# Density of states near the Fermi level, work function and surface energy of films that contain aluminium

Using LDA as implemented in the unnamed plane-wave code, we obtain the density of states near the Fermi level, work function and surface energy of 9 films that contain aluminium, shown in the table.

```
crystal           crystal structure    film  DOS within 0.2 eV of the Fermi level (states/eV per atom)  work function (eV)  surface energy (J/m²)
Al3GaIn2As6(100)               C2/m  20.4 Å                                                       0.35               4.684                  0.687
AlCu(010)                      C2/m   4.0 Å                                                       0.42               4.816                  1.532
AlGaBiAs(11-20)                 R3m   6.3 Å                                                       0.18               4.873                  0.573
Al5Ag(001)                     P2/m  13.9 Å                                                       0.43               4.201                  0.979
HfAl3(100)                   I4/mmm   5.9 Å                                                       0.64               4.549                  1.967
Al2CoCu(010)                   Cmmm  14.0 Å                                                       0.71               4.749                  2.240
TiAlO3(11-20)                   R3c   7.4 Å                                                       0.43               3.959                  1.799
Al6CuIrMo(100)                 I4mm   4.0 Å                                                       0.60               4.413                  1.557
Al2CoNi(110)                 P4/mmm  11.9 Å                                                       0.57               5.015                  2.140
```

Crystals with a higher surface energy tend to have a higher density of states near the Fermi level as well, although the trend is not strict. Compared with Al5Ag(001), AlCu(010) has a higher surface energy (1.532 J/m² against 0.979 J/m²) but a lower density of states near the Fermi level (0.42 states/eV per atom against 0.43 states/eV per atom), contrary to the trend. Of all crystals listed, Al2CoCu(010) shows the highest density of states near the Fermi level, at 0.71 states/eV per atom, while AlGaBiAs(11-20) shows the lowest, at 0.18 states/eV per atom.